Crystals that contain cadmium: density, formation energy, volume per atom and minimum direct gap

This table gives calculated values of density, formation energy, volume per atom and minimum direct gap for 16 crystals that contain cadmium. The calculations were done with rev-vdW-DF2 in VASP.

| crystal | structure | density (g/cm³) | formation energy (eV/atom) | volume per atom (Å³) | minimum direct gap (eV) |
|---|---|---|---|---|---|
| CdSnO2 | Imma | 6.286 | −1.14 | 17.4 | 0.976 |
| ZnCdGe2O4 | Cm | 6.285 | −1.26 | 12.8 | 1.927 |
| CdSnTeSe | Pmn2_1 | 6.078 | −0.37 | 29.9 | 0.747 |
| ZnCd2F6 | Immm | 5.974 | −2.26 | 12.5 | 3.068 |
| SrCdTeO | Cmcm | 5.873 | −1.38 | 24.3 | 0.147 |
| CdPbI4 | P2/m | 5.838 | −0.89 | 39.2 | 2.341 |
| ZnCdSn2O4 | Imm2 | 5.817 | −1.21 | 17.1 | 1.161 |
| CdSnF4 | R-3m | 5.694 | −2.29 | 14.9 | 3.191 |
| Mg2CdSnO4 | Pm | 5.519 | −1.94 | 12.9 | 1.002 |
| CdPbBr4 | P2/m | 5.508 | −1.10 | 32.1 | 2.899 |
| CdSe | wurtzite | 5.452 | −0.56 | 29.1 | 0.425 |
| CaCdSnO3 | P4mm | 5.405 | −1.69 | 16.3 | 0.936 |
| CdSn3S4 | C2/m | 5.175 | −0.55 | 23.9 | 0.633 |
| CdMoSO6 | P-42_1m | 4.675 | −1.54 | 13.3 | 2.583 |
| Mg2CdSnO4 | Pmm2 | 4.282 | −1.76 | 16.7 | 1.357 |
| CdSnCl4 | C2/m | 3.804 | −1.17 | 27.1 | 3.148 |

Of the crystals in the table, CdSnTeSe has the highest formation energy, at −0.37 eV/atom, and CdSnF4 has the lowest, at −2.29 eV/atom. Broadly speaking, where the formation energy is higher, the volume per atom is larger as well. Compare ZnCdGe2O4 with Mg2CdSnO4 (Pmm2). Although ZnCdGe2O4 has the higher formation energy of the two (−1.26 eV/atom and −1.76 eV/atom), its volume per atom of 12.8 Å³ is smaller than the 16.7 Å³ of Mg2CdSnO4 (Pmm2). The same thing happens with CdSn3S4 and CdPbBr4. Although CdSn3S4 has a higher formation energy than CdPbBr4 (−0.55 eV/atom versus −1.10 eV/atom), its volume per atom is smaller (23.9 Å³ versus 32.1 Å³).